Reading a table of point defects in crystals that contain copper: change in volume per atom and density of states near the Fermi level

The change in volume per atom and density of states near the Fermi level of 13 point defects in crystals that contain copper appear in the table that follows. They come from calculations with PBEsol, carried out in the unnamed code.

<table>
<tr><th>crystal</th><th>crystal structure</th><th>defect</th><th>change in volume (%)</th><th>DOS within 0.4 eV of the Fermi level (states/eV per atom)</th></tr>
<tr><td>SrCuAs</td><td>P6_3/mmc</td><td>6.25% Sn</td><td>1.28</td><td>0.136</td></tr>
<tr><td>InCu3O2</td><td>R-3m</td><td>Ni-doped, cell of 24 atoms</td><td>-2.39</td><td>0.215</td></tr>
<tr><td>CuSn2Sb3</td><td>Cc</td><td>Bi-doped, cell of 36 atoms</td><td>0.85</td><td>0.226</td></tr>
<tr><td>ZnCu</td><td>R-3m</td><td>Ga-doped, cell of 32 atoms</td><td>0.36</td><td>0.264</td></tr>
<tr><td>Al2Ni3Cu3</td><td>P-4m2</td><td>Au-doped, cell of 32 atoms</td><td>2.12</td><td>0.381</td></tr>
<tr><td>Ni2CuAuSn4</td><td>P2/m</td><td>Ga-doped, cell of 32 atoms</td><td>2.07</td><td>0.404</td></tr>
<tr><td>SrNiCuAs2</td><td>I-4m2</td><td>Bi-doped, cell of 25 atoms</td><td>3.58</td><td>0.424</td></tr>
<tr><td>Cu2AuPd6Sn3</td><td>Pmmm</td><td>12.5% Ga</td><td>0.63</td><td>0.445</td></tr>
<tr><td>CoCuSn4</td><td>P4/mmm</td><td>Ni-doped, cell of 24 atoms</td><td>-1.21</td><td>0.454</td></tr>
<tr><td>Ti2Al9Ni2Cu2</td><td>P3m1</td><td>16.7% Co</td><td>-0.08</td><td>0.466</td></tr>
<tr><td>TiAl2NiCu4</td><td>Pmmm</td><td>12.5% Ge, +1% biaxial strain in the (010) plane</td><td>0.32</td><td>0.576</td></tr>
<tr><td>Co2Cu</td><td>P2/m</td><td>8.33% Pd</td><td>1.11</td><td>1.117</td></tr>
<tr><td>CuPt7</td><td>Fm-3m</td><td>Ag-doped, cell of 32 atoms</td><td>0.87</td><td>1.170</td></tr>
</table>

Setting the change in volume per atom against the density of states near the Fermi level, we find no consistent pattern in these crystals. Looking down the change in volume per atom column, the values run from -2.39 % for Ni-doped InCu3O2 up to 3.58 % for Bi-doped SrNiCuAs2.